Below are the mean nearest-neighbour distance and formation energy of 10 crystals of space group R3m that contain carbon. None of these values is measured: each was calculated with r2SCAN, using VASP. Whether all of these crystals can be made is not something this type of calculation can answer, and some exist only on paper.

```
crystal    mean nearest-neighbour distance (Å)  formation energy (eV/atom)
CdSiTeC                                   2.11                      0.5722
Ge3C                                      2.13                      0.5602
Si6SnC7                                   1.89                     -0.1142
NbSi3C4                                   1.92                     -0.1388
VWPC                                      2.18                     -0.3327
NbVBC                                     2.16                     -0.5154
ZrHfAl4C5                                 2.08                     -0.5891
TiTaSiC                                   2.29                     -0.6121
HfTiC                                     2.17                     -0.7680
HfTiSiC                                   2.32                     -0.7708
```

Of the crystals in the table, CdSiTeC has the highest formation energy (0.5722 eV/atom) and HfTiSiC the lowest formation energy (-0.7708 eV/atom). Crystals with a higher formation energy tend to have a smaller mean nearest-neighbour distance, although the trend is not perfect. The trend does not hold everywhere. Compare CdSiTeC and Si6SnC7, with a formation energy of 0.5722 eV/atom and -0.1142 eV/atom respectively. Although CdSiTeC has the higher formation energy, its mean nearest-neighbour distance of 2.11 Å is larger than the 1.89 Å found for Si6SnC7. The 3 crystals that contain titanium have a mean formation energy of -0.7170 eV/atom, compared with -0.0797 eV/atom for the others.